Here we turn to 15 crystals of two elements. Their density, formation energy and mean nearest-neighbour distance, as listed in the table, come from calculations with PET-OMat-S performed in UPET. Only the mean atomic mass is independent of the calculations. It is obtained from the formula of each crystal.

```
crystal,structure,mean atomic mass (u),density (g/cm³),formation energy (eV/atom),mean nearest-neighbour distance (Å)
Mg3P2,Ia-3,26.97,2.04,-0.683,2.5484
GaPt3,Cu3Au type,163.74,17.79,-0.437,2.7858
AlNi3,Fm-3m,50.77,7.46,-0.376,2.4484
Ca2Ag7,Cmcm,92.81,7.32,-0.244,2.9026
BaZn2,Imma,89.36,5.19,-0.202,2.8936
PdBi2,I4/mmm,174.79,11.30,-0.182,2.9928
Li2Pb,cubic Laves,73.69,5.74,-0.169,2.9900
CuPt3,I4/mmm,162.20,18.25,-0.088,2.7530
RhPb,P6/mmm,155.06,11.95,-0.068,2.8218
MgZn2,Cmcm,51.69,5.06,-0.064,2.7309
LaCo5,P6/mmm,72.26,8.29,-0.014,2.5308
Ge15Sn,P3m1,75.51,5.07,0.021,2.5141
NiIr3,P4/mmm,158.84,19.35,0.021,2.6368
SiSn,Pm,73.40,4.39,0.175,2.5275
SiC,Ama2,20.05,2.95,0.704,1.7478
```

The mean nearest-neighbour distance ranges from 1.7478 Å for SiC to 2.9928 Å for PdBi2. Where the mean atomic mass is higher, the mean nearest-neighbour distance is usually larger too. Counter to this trend, the mean atomic mass of CuPt3 (162.20 u) is higher than that of Li2Pb (73.69 u), and yet the mean nearest-neighbour distance of CuPt3 (2.7530 Å) is smaller than that of Li2Pb (2.9900 Å).